**Films that contain palladium compared by mean nearest-neighbour distance and density of states near the Fermi level**

We calculated the mean nearest-neighbour distance and density of states near the Fermi level of 6 films that contain palladium with optB88-vdW, running the calculations in SIESTA. The table gathers the results.

| crystal | crystal structure | film | mean nearest-neighbour distance (Å) | DOS within 0.2 eV of the Fermi level (states/eV per atom) |
|---|---|---|---|---|
| Ni2PdIrSi4(010) | – | 12 Å, Ir at the surface | 2.331 | 0.427 |
| Ni2PdRuSi4(010) | – | 12 Å, Ru at the surface | 2.327 | 0.393 |
| In2Pd(010) | I4/mmm | 3.7 Å | 2.810 | 0.590 |
| NiPdSi2(010) | – | 12 Å, Pd at the surface | 2.360 | 0.449 |
| Ni2PdPtSi4(010) | – | 12 Å, Pt at the surface | 2.354 | 0.470 |
| Pd2Pt4Mo3(001) | – | 12 Å, Pd at the surface | 2.740 | 0.983 |

- For density of states near the Fermi level, the table runs from 0.393 states/eV per atom for Ni2PdRuSi4(010) up to 0.983 states/eV per atom for Pd2Pt4Mo3(001).
- A crystal with a larger mean nearest-neighbour distance will, more often than not, also have a higher density of states near the Fermi level.
- The trend breaks for In2Pd(010) and Pd2Pt4Mo3(001): In2Pd(010) has a larger mean nearest-neighbour distance (2.810 Å, against 2.740 Å for Pd2Pt4Mo3(001)), but the density of states near the Fermi level of In2Pd(010) is lower, at 0.590 states/eV per atom against 0.983 states/eV per atom.